**The mean nearest-neighbour distance and surface energy of films that contain silicon from calculation**

The table lists the mean nearest-neighbour distance and surface energy of 14 films that contain silicon. I calculated all values with PBE in CP2K.

| crystal | crystal structure | film | mean nearest-neighbour distance (Å) | surface energy (J/m²) |
|---|---|---|---|---|
| NbSi2(0001) | P6_422 | 8.8 Å | 2.58 | 2.3 |
| TiTaSi2(100) | Cmmm | 10.7 Å | 2.57 | 2.0 |
| ZrSi(001) | Cmcm | 5.7 Å | 2.56 | 1.8 |
| Ti2Si3Ge(100) | C2 | 8.5 Å | 2.55 | 1.7 |
| LaNiSi2(001) | Cmcm | 8.2 Å | 2.54 | 1.3 |
| MoSi2(0001) | P6_222 | 13.1 Å | 2.51 | 2.0 |
| ZrNiSi2(100) | Pmn2_1 | 9.6 Å | 2.44 | 1.4 |
| NiSi2(0001) | CdI2 type | 21.2 Å | 2.39 | 1.6 |
| CoPtSiGe(100) | P2_1 | 8.9 Å | 2.37 | 0.6 |
| NiSi(100) | Pnma | 7.6 Å | 2.29 | 2.1 |
| HfSiO(100) | P4/nmm | 4.9 Å | 2.21 | 1.4 |
| SiGeO4(010) | Cmmm | 6.1 Å | 1.80 | 0.7 |
| Si3N4(0001) | P6_3/m | 7.3 Å | 1.69 | 2.7 |
| SiO2(0001) | P3_121 | 7.3 Å | 1.59 | 2.2 |

The surface energy does not follow the mean nearest-neighbour distance in any clear way here. Although NiSi2(0001) and CoPtSiGe(100) match closely in mean nearest-neighbour distance (2.39 Å against 2.37 Å), their surface energy is clearly different (1.6 J/m² against 0.6 J/m²). The surface energy is highest for Si3N4(0001) (2.7 J/m²) and lowest for CoPtSiGe(100) (0.6 J/m²). The 3 crystals that contain germanium have a mean surface energy of 1.0 J/m², the others a mean of 1.9 J/m².